This table contains calculated values of density of states near the Fermi level, net spin moment per atom and degree of spin polarisation near the Fermi level for 8 crystals that contain oxygen. The calculations used PBE and were carried out in VASP 6.6.1. The geometries are those obtained from an earlier relaxation with PBEsol. The mean atomic mass is not a calculated result. It follows directly from the chemical formula.

| crystal | mean atomic mass (u) | DOS within 0.2 eV of the Fermi level (states/eV per atom) | net moment per atom (μB) | degree of spin polarisation (%) |
|---|---|---|---|---|
| LiNiO2 (R-3m) | 24.4 | 0.586 | 0.250 | 100 |
| Mn3CoO4 (R-3m) | 36.0 | 0.697 | 1.973 | 5 |
| SrRuO3 (Imma) | 47.3 | 0.414 | 0.375 | 37 |
| Sr2RuSnO6 (I4/m) | 49.1 | 0.494 | 0.200 | 100 |
| BaY2MnO5 (Immm) | 50.0 | 0.218 | 0.459 | 46 |
| Mn2SeO (R-3m) | 51.2 | 0.454 | 2.024 | 6 |
| Hf2VO6 (P-3m1) | 56.0 | 0.325 | 0.111 | 100 |
| Ce2AlBiO6 (P4/mmm) | 61.2 | 1.198 | 0.240 | 95 |

The largest value of net spin moment per atom is found for Mn2SeO, the smallest for Hf2VO6. The two values are 2.024 μB and 0.111 μB. Net spin moment per atom and degree of spin polarisation near the Fermi level tend to move in opposite directions in this table. Compare LiNiO2 (net spin moment per atom 0.250 μB, degree of spin polarisation near the Fermi level 100 %) with Ce2AlBiO6 (net spin moment per atom 0.240 μB, degree of spin polarisation near the Fermi level 95 %). Here the crystal with the larger net spin moment per atom has the higher degree of spin polarisation near the Fermi level. Calculations of this kind do not show whether all of these crystals can be made. Some of them exist only on paper.